**Calculated electron affinity, surface energy, band gap and ionisation energy of films that contain rubidium**

The table lists the electron affinity, surface energy, band gap and ionisation energy of 13 films that contain rubidium, calculated with PBE in Quantum ESPRESSO 7.5.

```
crystal	crystal structure	film	electron affinity (eV)	surface energy (J/m²)	band gap (eV)	ionisation energy (eV)
RbClO3(11-20)	R3m	6.1 Å	1.18	0.11	5.314	6.49
RbKGeF6(11-20)	P3m1	8.8 Å	2.70	0.30	5.269	7.97
Cs4RbF5(010)	C2/m	8.5 Å	0.86	0.23	4.295	5.15
RbNaHI(110)	P4mm	9.2 Å	1.48	0.07	3.096	4.57
Rb2TiCl6(111)	Fm-3m	5.9 Å	4.47	0.06	2.310	6.78
CsRbH2(11-20)	R-3m	11.0 Å	1.00	0.22	2.041	3.04
Rb2S(111)	antifluorite	13.6 Å	1.13	0.15	1.756	2.88
Rb2S3(100)	Cmc2_1	3.8 Å	2.92	0.22	1.557	4.48
CsRbAu2Se2(010)	Amm2	10.8 Å	2.51	0.14	1.533	4.05
RbLaO2(11-20)	R-3m	5.6 Å	1.40	0.83	1.411	2.81
RbAu(110)	CsCl type	17.8 Å	2.77	0.15	0.730	3.50
RbCuTe(100)	P4/nmm	9.4 Å	2.23	0.13	0.629	2.86
Rb2O(10-11)	R-3m	7.3 Å	1.47	0.16	0.371	1.84
```

The largest band gap belongs to RbClO3(11-20) (5.314 eV) and the smallest to Rb2O(10-11) (0.371 eV). Where the ionisation energy is higher, the band gap is mostly larger too. Compare Rb2TiCl6(111) with Cs4RbF5(010): the ionisation energy is 6.78 eV and 5.15 eV respectively, so Rb2TiCl6(111) has the higher ionisation energy, yet its band gap is smaller (2.310 eV against 4.295 eV).